The table lists the defect formation energy, outward shift of the neighbours and gap between filled and empty levels of 6 germanium vacancies, which we calculate with r2SCAN+D3(BJ)-ATM in the unnamed plane-wave code.

| crystal | crystal structure | defect | defect formation energy (eV) | mean outward shift of neighbours (Å) | gap between filled and empty levels (eV) |
|---|---|---|---|---|---|
| GeO2 | P3_221 | Ge vacancy, cell of 26 atoms | 6.8 | -0.06 | 1.298 |
| SiGe4SnN8 | I-4 | Ge vacancy, cell of 27 atoms | 7.9 | 0.06 | 0.515 |
| Sr3GeO5 | P-43m | Ge vacancy, cell of 35 atoms | 10.4 | 0.32 | 1.313 |
| Ge3Sn | Pmn2_1 | Ge vacancy (site 5 of 6), cell of 31 atoms | 1.9 | -0.26 | 0.000 |
| MgGa2GeN4 | I-4 | Ge vacancy, cell of 39 atoms | 8.5 | 0.34 | 0.791 |
| GeSnO4 | Cmmm | Ge vacancy, cell of 23 atoms | 12.5 | 0.15 | 0.000 |

The Ge vacancy in MgGa2GeN4 has the largest outward shift of the neighbours in the table, 0.34 Å, and the Ge vacancy in Ge3Sn has the smallest outward shift of the neighbours, -0.26 Å. As a tendency, the table pairs a higher defect formation energy with a larger outward shift of the neighbours. The Ge vacancy in GeSnO4 and the Ge vacancy in MgGa2GeN4 go against this tendency. The defect formation energy of the Ge vacancy in GeSnO4 is higher (12.5 eV against 8.5 eV), yet its outward shift of the neighbours is smaller (0.15 Å against 0.34 Å). Defect energies refer to neutral defects, with atoms exchanged with the pure elements.